Table of gap between filled and empty levels and maximum atomic spin moment for point defects in crystals that contain tin

These are my PBEsol results from CP2K 2026.2 for 10 point defects in crystals that contain tin, listing the gap between filled and empty levels and maximum atomic spin moment of each. Before these calculations, the geometries had already been relaxed with r2SCAN.

\begin{tabular}{lrrrr}
\hline
crystal & crystal structure & defect & gap between filled and empty levels (eV) & max. spin moment of an atom (μB) \\
\hline
Cd6SnO8 & Fm-3m & O interstitial, cell of 31 atoms & 0.00 & 0.00 \\
HfSn3O8 & Cmmm & Sn vacancy (site 2 of 2), cell of 23 atoms & 0.00 & 0.00 \\
Ge3SnO8 & Cmmm & P-doped, cell of 24 atoms & 0.00 & 0.40 \\
Si2GeSnO8 & Pm & Si vacancy (site 2 of 2), cell of 47 atoms & 0.00 & 0.69 \\
TiSn3S8 & R-3m & P-doped, cell of 24 atoms & 0.03 & 0.70 \\
Mg2SiSnO6 & R3 & Sb-doped, cell of 40 atoms & 0.00 & 0.42 \\
Si3GeSn2N8 & Pm & Sb-doped, cell of 28 atoms & 0.00 & 0.41 \\
Cu2ZnSnS4 & I-4 & Pd-doped, cell of 32 atoms & 0.00 & 0.00 \\
Si3SnO8 & C2 & Si vacancy (site 1 of 2), cell of 23 atoms & 0.93 & 0.91 \\
Pt2SnS6 & – & Br-doped, sheet, cell of 27 atoms & 0.26 & 0.43 \\
\hline
\end{tabular}

In general, the maximum atomic spin moment and the gap between filled and empty levels go up together here. Where the maximum atomic spin moment is larger, the gap between filled and empty levels tends to be larger too. I'd point to the Si vacancy in Si2GeSnO8 and Br-doped Pt2SnS6 as one exception. The maximum atomic spin moment is 0.69 μB for the Si vacancy in Si2GeSnO8 and 0.43 μB for Br-doped Pt2SnS6, while the gap between filled and empty levels is 0.00 eV for the Si vacancy in Si2GeSnO8 and 0.26 eV for Br-doped Pt2SnS6, so the gap between filled and empty levels of the Si vacancy in Si2GeSnO8 is smaller despite its larger maximum atomic spin moment. The 4 crystals that contain silicon have a mean maximum atomic spin moment of 0.61 μB, the others one of 0.26 μB.